Crystals that contain iodine and their calculated band gap, effective electron mass and bulk modulus

For this part of the work we calculated the band gap, effective electron mass and bulk modulus of 12 crystals that contain iodine, using PBE as implemented in GPAW 26.7.0, and the results are collected in the table below. Unlike the other columns, the mean atomic mass was not calculated but taken from the formula of each crystal.

```json
[
  {"crystal": "LiGaAsI", "structure": "R3m", "band gap (eV)": 0.7, "electron mass (mₑ)": 0.1, "bulk modulus (GPa)": 31.95, "mean atomic mass (u)": 69.62},
  {"crystal": "CsSnICl2", "structure": "P4/mmm", "band gap (eV)": 0.5, "electron mass (mₑ)": 0.1, "bulk modulus (GPa)": 19.94, "mean atomic mass (u)": 89.88},
  {"crystal": "Ag3SI", "structure": "R3", "band gap (eV)": 0.5, "electron mass (mₑ)": 0.2, "bulk modulus (GPa)": 41.59, "mean atomic mass (u)": 96.51},
  {"crystal": "NaAg3I4", "structure": "P-43m", "band gap (eV)": 1.8, "electron mass (mₑ)": 0.2, "bulk modulus (GPa)": 21.17, "mean atomic mass (u)": 106.78},
  {"crystal": "Tl3ICl2", "structure": "P-6m2", "band gap (eV)": 2.0, "electron mass (mₑ)": 0.3, "bulk modulus (GPa)": 16.60, "mean atomic mass (u)": 135.16},
  {"crystal": "CsI", "structure": "CsCl type", "band gap (eV)": 3.7, "electron mass (mₑ)": 0.3, "bulk modulus (GPa)": 9.88, "mean atomic mass (u)": 129.91},
  {"crystal": "KI", "structure": "CsCl type", "band gap (eV)": 3.3, "electron mass (mₑ)": 0.3, "bulk modulus (GPa)": 12.80, "mean atomic mass (u)": 83.00},
  {"crystal": "Na3AgI4", "structure": "P-43m", "band gap (eV)": 2.9, "electron mass (mₑ)": 0.3, "bulk modulus (GPa)": 13.13, "mean atomic mass (u)": 85.56},
  {"crystal": "Li3SI", "structure": "R3", "band gap (eV)": 3.6, "electron mass (mₑ)": 0.4, "bulk modulus (GPa)": 27.13, "mean atomic mass (u)": 35.96},
  {"crystal": "CsK3I2Br2", "structure": "I4/mmm", "band gap (eV)": 3.8, "electron mass (mₑ)": 0.4, "bulk modulus (GPa)": 10.92, "mean atomic mass (u)": 82.98},
  {"crystal": "Cs3IBr2", "structure": "P-6m2", "band gap (eV)": 3.7, "electron mass (mₑ)": 0.4, "bulk modulus (GPa)": 9.31, "mean atomic mass (u)": 114.24},
  {"crystal": "Cs2PtI6", "structure": "Fm-3m", "band gap (eV)": 0.6, "electron mass (mₑ)": 0.5, "bulk modulus (GPa)": 7.07, "mean atomic mass (u)": 135.81}
]
```

There is a general tendency for the bulk modulus to be lower where the effective electron mass is larger, even if not every crystal follows it. The comparison between Li3SI and CsI runs the other way. Although the effective electron mass of Li3SI is larger, at 0.4 mₑ against 0.3 mₑ, its bulk modulus is higher, at 27.13 GPa against 9.88 GPa. The mean bulk modulus of the 5 crystals that contain caesium is 11.42 GPa. The crystals that remain have a mean bulk modulus of 23.48 GPa. The bulk modulus ranges from 7.07 GPa for Cs2PtI6 up to 41.59 GPa for Ag3SI.